The following 9 single layers are listed with their ionisation energy, minimum direct gap and mean nearest-neighbour distance, as calculated with PBEsol in the program VASP.

```
crystal	ionisation energy (eV)	minimum direct gap (eV)	mean nearest-neighbour distance (Å)
SnSO4	8.05	4.448	1.60
InBr3	7.28	3.060	2.69
CdBr2	7.19	3.303	2.77
CaMg2I6	6.43	3.631	2.94
Ge2Sb2S5	5.44	0.616	2.66
ZrTe2I2	5.33	1.007	2.84
TaReSe4	5.27	1.305	2.52
AlGaP2S6	5.15	1.472	2.17
ZrI2	4.12	0.537	2.90
```

Of the crystals in the table, SnSO4 has the highest ionisation energy at 8.05 eV, and ZrI2 has the lowest, at 4.12 eV. There is a tendency for a higher ionisation energy to go with a larger minimum direct gap.

The trend does not hold everywhere. Compared with AlGaP2S6, Ge2Sb2S5 has a higher ionisation energy (5.44 eV against 5.15 eV), but its minimum direct gap is smaller (0.616 eV against 1.472 eV). A mean ionisation energy of 5.29 eV is found for the 3 crystals that contain iodine, against 6.40 eV for all other entries.